Calculated elastic constant C33, density and elastic constant C13 for crystals that contain platinum

Each of the 13 crystals that contain platinum in the table was calculated with PET-OMat-S in UPET, and the columns give the elastic constant C33, density and elastic constant C13 that came out.

```
crystal      structure  C33 (GPa)  density (g/cm³)  C13 (GPa)
Pt3N            P6_322        248            17.80     210.15
Co2NiPt           P4mm        256            12.59     184.14
PdPt            P4/mmm        238            16.27     181.84
Ce2Pt3Ru3B4     P6/mmm        302            12.08     167.31
Fe2Co2Pt3         I4mm        258            14.48     166.36
AlCoCuPt          P4mm        186            11.06     156.25
Co3Pt2Re3        P-6m2        425            17.13     153.05
Ti2CuPt         P4/mmm        158             9.69     143.73
Ni2PtRu           R-3m        388            13.29     130.90
Al2GaPt2          P3m1        250            10.37     103.09
MnCrCd2Pt2         R3m        133             9.40     102.63
LuIn2Pt         P4/mmm        120            11.69      58.59
PtSn3Se2S6        R-3m         92             5.07      22.20
```

There is a tendency in the table: a higher density mostly comes with a higher elastic constant C33. An example that breaks the trend is Pt3N, which has a higher density than Ce2Pt3Ru3B4 (17.80 g/cm³ and 12.08 g/cm³) but an elastic constant C33 that is lower (248 GPa and 302 GPa). Co3Pt2Re3 has the highest elastic constant C33 in the table, at 425 GPa, and PtSn3Se2S6 has the lowest elastic constant C33, at 92 GPa. Whether a given crystal can be made is outside what these calculations reveal, and a few of those listed exist only on paper.